# Calculated density, formation energy and volume per atom for crystals of space group Pm

Calculated density, formation energy and volume per atom are given for 10 crystals of space group Pm. The calculations were done with PBEsol in VASP. The column of mean atomic mass comes from the formula, not from the calculations.

```
crystal       density (g/cm³)  formation energy (eV/atom)  mean atomic mass (u)  volume per atom (Å³)
YSc4In3N8               6.209                     -1.1771                  45.3                12.122
BiSbAs2O8               5.736                     -1.3466                  50.7                14.683
Co3Ni5Si3Ge             8.113                     -0.5217                  52.3                10.696
GeSn2N4                 5.854                      0.0976                  52.3                14.833
Al5InAs6                4.081                     -0.3854                  58.3                23.711
Ni5Pd3Si2Ge6            8.264                     -0.4375                  69.0                13.874
TaNb2PdSi4              8.073                     -0.4520                  73.2                15.055
AlGa3Sb2As2             5.112                     -0.2159                  78.7                25.562
In3CuAg2Sn2             8.295                      0.0267                 107.6                21.549
Pb8Se5S3                8.127                     -0.5356                 134.3                27.440
```

A tendency is seen between volume per atom and mean atomic mass. Where the volume per atom is larger, the mean atomic mass is mostly higher too. One exception is GeSn2N4 compared with Ni5Pd3Si2Ge6: GeSn2N4 has the larger volume per atom of the two (14.833 Å³ against 13.874 Å³), yet its mean atomic mass is lower (52.3 u against 69.0 u). Of all entries, the volume per atom of Pb8Se5S3 is largest (27.440 Å³). That of Co3Ni5Si3Ge is smallest (10.696 Å³).